### Crystals that contain magnesium and their density and mean nearest-neighbour distance

The following table gives density and mean nearest-neighbour distance for 7 crystals that contain magnesium. Each value is a calculated one. The method is MACE-MPA-0+D3(BJ), and the program is MACE. The calculations say nothing about whether these crystals can be made. Some of them exist only on paper.

```
crystal            density (g/cm³)  mean nearest-neighbour distance (Å)
Mg3H4O5 (P-3m1)               2.62                               1.3456
Mg2TiSnO6 (R3)                4.71                               1.9822
MgZn2CdO4 (P3m1)              5.25                               2.0037
CaMg2ZnCd2O6 (Cm)             4.61                               2.0354
MgZn3O4 (R-3m)                6.02                               2.1341
MgZnSe2 (P-4m2)               4.21                               2.5022
Mg3P2 (Pn-3m)                 2.16                               2.5635
```

Of all crystals here, MgZn3O4 has the highest density, with 6.02 g/cm³. At the other end is Mg3P2, with 2.16 g/cm³. The mean nearest-neighbour distance and the density show no clear relation in this table. Crystals that contain zinc number 4. On average their density is 5.02 g/cm³, against 3.16 g/cm³ for the others.